### A table of degree of spin polarisation near the Fermi level and volume per atom for crystals that contain ruthenium

For 12 crystals that contain ruthenium, the degree of spin polarisation near the Fermi level and volume per atom were calculated with PBEsol. The calculations were done in VASP. The table shows the results.

<table>
<tr><th>crystal</th><th>degree of spin polarisation (%)</th><th>volume per atom (Å³)</th></tr>
<tr><td>MnRu2Si (Heusler)</td><td>94.5</td><td>12.5</td></tr>
<tr><td>PtRuSiGe (P4mm)</td><td>16.6</td><td>14.4</td></tr>
<tr><td>Hf2VRu2N5 (I4/mmm)</td><td>25.2</td><td>10.2</td></tr>
<tr><td>CoRu5 (P-6m2)</td><td>1.6</td><td>12.9</td></tr>
<tr><td>VCo4Ru5 (P4/mmm)</td><td>37.9</td><td>12.2</td></tr>
<tr><td>Al2FeRu (P4/mmm)</td><td>47.9</td><td>12.4</td></tr>
<tr><td>CrAlRu2 (Heusler)</td><td>84.3</td><td>12.9</td></tr>
<tr><td>ZrRuPb2O6 (Fm-3m)</td><td>73.4</td><td>13.1</td></tr>
<tr><td>Co2CuRu (Imm2)</td><td>11.9</td><td>11.4</td></tr>
<tr><td>AlRuN2 (P-4m2)</td><td>57.9</td><td>10.8</td></tr>
<tr><td>Co6PtRuC2 (P4/mmm)</td><td>18.6</td><td>10.4</td></tr>
<tr><td>Ag3Ru (Cmmm)</td><td>8.7</td><td>15.9</td></tr>
</table>

I could not find a clear trend between the volume per atom and the degree of spin polarisation near the Fermi level in this table. The largest volume per atom in the table belongs to Ag3Ru (15.9 Å³). The smallest volume per atom belongs to Hf2VRu2N5 (10.2 Å³). CoRu5 and ZrRuPb2O6 have nearly the same volume per atom, 12.9 Å³ and 13.1 Å³. Their degree of spin polarisation near the Fermi level, however, is clearly different: 1.6 % against 73.4 %. We should keep one limit in mind. These calculations cannot tell whether each crystal can actually be made. Some are only known on paper.